Table of mean nearest-neighbour distance and minimum direct gap for crystals that contain bromine

The mean nearest-neighbour distance and minimum direct gap given here for 12 crystals that contain bromine are calculated values, obtained with MS2 in GPAW. The column of mean atomic mass is taken from the formulae and does not depend on the calculations.

```
crystal     structure  mean atomic mass (u)  mean nearest-neighbour distance (Å)  minimum direct gap (eV)
RbBr        rock salt                 82.69                               3.4669                    4.958
CaMgAsBr         Pmm2                 54.80                               2.6877                    1.713
Tl2BrCl          R-3m                131.03                               3.2298                    2.279
AgBr        rock salt                 93.89                               2.8817                    3.052
Na3BrCl2        P-6m2                 36.63                               2.8475                    4.672
CuAgBr2         P-4m2                 82.81                               2.5162                    0.574
CuBr             Pa-3                 71.72                               2.4561                    0.326
TlBr        CsCl type                142.14                               3.4245                    1.930
CuBr      zinc blende                 71.72                               2.4509                    0.659
CuBr         P6_3/mmc                 71.72                               2.3843                    0.594
NaBr        rock salt                 51.45                               2.9697                    5.000
AgBr      zinc blende                 93.89                               2.7017                    1.353
```

With 5.000 eV, the minimum direct gap of NaBr is the largest in the table. That of CuBr (Pa-3), 0.326 eV, is the smallest. In most cases, the minimum direct gap is larger where the mean nearest-neighbour distance is larger.

The tendency is not followed by TlBr and Na3BrCl2. Although the mean nearest-neighbour distance of TlBr is larger (3.4245 Å against 2.8475 Å), its minimum direct gap is smaller than that of Na3BrCl2 (1.930 eV against 4.672 eV). A similar exception is presented by CuAgBr2 in comparison with CuBr (zinc blende). Although a larger mean nearest-neighbour distance is computed for CuAgBr2 (2.5162 Å, against 2.4509 Å for CuBr (zinc blende)), a minimum direct gap of 0.574 eV is obtained, which is smaller than the value of 0.659 eV for CuBr (zinc blende).